Distance to the site's neighbours and change in volume per atom of point defects in crystals that contain gallium

SIESTA 5.4.2 calculations with AM05 give the distance to the site's neighbours and change in volume per atom listed here for 6 point defects in crystals that contain gallium.

| crystal | crystal structure | defect | mean distance to neighbours (Å) | change in volume (%) |
|---|---|---|---|---|
| Al3Ga2P5 | R3m | 16.7% Si | 2.287 | -0.825 |
| AgGaS2 | I-42d | 12.5% Zn | 2.378 | 0.435 |
| Ga2AsP | R3m | 25% Si | 2.439 | 0.975 |
| Ga5Pd | I4/mcm | Ni-doped, cell of 24 atoms | 2.567 | -2.125 |
| GaSb | wurtzite | 25% Te | 2.721 | 3.244 |
| GaInSb2 | Cm | 16.7% Te | 2.858 | 3.321 |

The change in volume per atom and the distance to the site's neighbours tend to rise together: a larger change in volume per atom mostly comes with a larger distance to the site's neighbours. The trend fails for AgGaS2 with 12.5% Zn against Ni-doped Ga5Pd. Change in volume per atom: 0.435 % and -2.125 %. Distance to the site's neighbours: 2.378 Å and 2.567 Å. So AgGaS2 with 12.5% Zn has the larger change in volume per atom, yet its distance to the site's neighbours is smaller. Of all crystals here, GaInSb2 with 16.7% Te has the largest distance to the site's neighbours and Al3Ga2P5 with 16.7% Si the smallest.